## Crystals of space group I-4m2: mean nearest-neighbour distance, band gap and elastic constant C13

Below are PBEsol results for 14 crystals of space group I-4m2. The calculations were run in VASP and give the mean nearest-neighbour distance, band gap and elastic constant C13 of each crystal.

| crystal | mean nearest-neighbour distance (Å) | band gap (eV) | C13 (GPa) |
|---|---|---|---|
| YScIn2N4 | 2.2630 | 1.18 | 132.3 |
| Ga2InAs3 | 2.4916 | 0.00 | 47.0 |
| ZrHfGe2O8 | 1.8109 | 4.23 | 142.7 |
| Al2BSb2As | 2.4062 | 0.00 | 50.8 |
| YTaGe2O8 | 1.8207 | 3.65 | 130.9 |
| Ga2BP3 | 2.1902 | 0.52 | 69.5 |
| Al3Sb2P | 2.5397 | 0.77 | 47.1 |
| Be5SeS4 | 2.1130 | 2.65 | 62.8 |
| NbAlO4 | 1.9291 | 1.75 | 129.1 |
| KLiMgTe2 | 2.9947 | 2.15 | 9.7 |
| AlSnBrN2 | 2.0310 | 0.31 | 85.6 |
| Cd5Te4Se | 2.7647 | 0.53 | 37.1 |
| Mg2Cd3TeS4 | 2.5151 | 0.86 | 48.4 |
| MgCd2Te3 | 2.7990 | 1.15 | 34.1 |

In this table, the mean nearest-neighbour distance mostly falls as the elastic constant C13 rises. A few crystals may depart from this. An example against the trend is YScIn2N4. Its elastic constant C13 of 132.3 GPa exceeds the 85.6 GPa of AlSnBrN2. Its mean nearest-neighbour distance of 2.2630 Å is nonetheless larger than that of AlSnBrN2, which is 2.0310 Å. 3 crystals in the table contain oxygen. Their mean elastic constant C13 is 134.2 GPa. The remaining crystals average 56.8 GPa.